### Computed band gap, density and volume per atom of crystals with the antifluorite structure that contain oxygen

I ran PBEsol calculations in VASP for 6 crystals with the antifluorite structure that contain oxygen, and the table gives the resulting band gap, density and volume per atom.

```
crystal  band gap (eV)  density (g/cm³)  volume per atom (Å³)
Ag2O               0.0              8.5                  15.0
Rb2O               1.5              4.1                  25.1
Cs2O               1.8              5.3                  29.6
K2O                1.8              2.4                  21.3
Na2O               1.9              2.4                  14.1
Li2O               4.9              2.1                   8.0
```

The density and the band gap broadly move in opposite directions. Crystals with a higher density mostly have a smaller band gap. One departure from the trend: Cs2O has a higher density than Rb2O (5.3 g/cm³ versus 4.1 g/cm³), while its band gap is larger (1.8 eV versus 1.5 eV). Li2O shows the lowest density (2.1 g/cm³), and Ag2O the highest (8.5 g/cm³).